# Net spin moment per atom, degree of spin polarisation near the Fermi level and density of states near the Fermi level for a set of crystals of two elements

The following table contains calculated values of the net spin moment per atom, degree of spin polarisation near the Fermi level and density of states near the Fermi level for 15 crystals of two elements. The calculations were carried out in GPAW 26.7.0 with revPBE. Relaxation of the crystal structures had been carried out with PBEsol in advance.

```
crystal	net moment per atom (μB)	degree of spin polarisation (%)	DOS within 0.2 eV of the Fermi level (states/eV per atom)
CrN (rock salt)	1.1	66	1.21
Ce2O3 (P-3m1)	0.4	97	1.89
FePd (P4/mmm)	1.6	57	0.62
Fe2Si (P6_3/mmc)	1.1	43	0.90
FePd (CsCl type)	1.7	83	1.36
TiAu2 (I4/mmm)	0.1	39	0.56
CoCu3 (Cu3Au type)	0.3	70	0.93
Fe2B (I4/mcm)	1.1	14	0.80
FeW3 (R-3m)	0.5	31	0.76
FePb (P2_13)	1.1	56	1.11
Zn4Fe3 (C2/m)	0.9	30	0.55
VPt3 (Cu3Au type)	0.3	72	1.07
Fe3Si (Fm-3m)	1.2	5	0.80
FePd3 (P4/mmm)	1.0	41	0.75
Mn3Sn (P6_3/mmc)	1.2	13	0.88
```

Ce2O3 is found to have the highest density of states near the Fermi level in the table (1.89 states/eV per atom), while Zn4Fe3 has the lowest (0.55 states/eV per atom). Crystals with a higher density of states near the Fermi level mostly have a higher degree of spin polarisation near the Fermi level as well. An exception is found in Mn3Sn and FePd (P4/mmm): Mn3Sn has the higher density of states near the Fermi level of the two (0.88 states/eV per atom against 0.62 states/eV per atom), yet its degree of spin polarisation near the Fermi level is lower than that of FePd (P4/mmm) (13 % against 57 %).